**Crystals that contain beryllium compared by band gap on the k-point mesh, net spin moment per atom and volume per atom**

This table brings together 16 crystals that contain beryllium and their band gap on the k-point mesh, net spin moment per atom and volume per atom. The numbers come from PBE+U calculations run in VASP 6.6.1. Gaps under 0.1 eV are given as zero.

| crystal | gap on the k-point mesh (eV) | net moment per atom (μB) | volume per atom (Å³) |
|---|---|---|---|
| KGdBeF6 (P2_1/m) | 7.2 | 0.78 | 14.31 |
| KBe3NiF9 (P-6c2) | 6.4 | 0.14 | 13.26 |
| CsCrBeF6 (P2_1/m) | 3.3 | 0.00 | 15.96 |
| EuBe2Si2O7 (Pmn2_1) | 3.2 | 0.58 | 11.13 |
| BaBe2FeO4 (P-62c) | 3.1 | 0.50 | 12.51 |
| CrBeCoO4 (Pnma) | 2.6 | 0.43 | 8.94 |
| VCrBeO4 (P2_1/c) | 2.1 | 0.00 | 9.70 |
| BeFe2O4 (Pnma) | 2.0 | 0.00 | 9.69 |
| CsBeNiF6 (Imma) | 1.9 | 0.00 | 13.26 |
| Mn2BeGeO4 (C222_1) | 1.8 | 0.00 | 13.10 |
| CrBe2O4 (Pbam) | 1.1 | 0.00 | 9.43 |
| Be3Fe8CoO16 (P-4m2) | 1.1 | 1.32 | 9.95 |
| GdBe6AlAu3 (R-3c) | 0.0 | 0.66 | 14.62 |
| Gd5Be2Ru3 (I2_13) | 0.0 | 3.60 | 21.33 |
| Gd2Zn3Be3Sb3 (P-62m) | 0.0 | 0.00 | 19.94 |
| BeNi2O4 (spinel) | 0.0 | 0.29 | 8.80 |

On average, the net spin moment per atom is 1.26 μB for the 4 crystals that contain gadolinium and 0.27 μB for the rest. The volume per atom does not follow the net spin moment per atom in any obvious way across this set of crystals.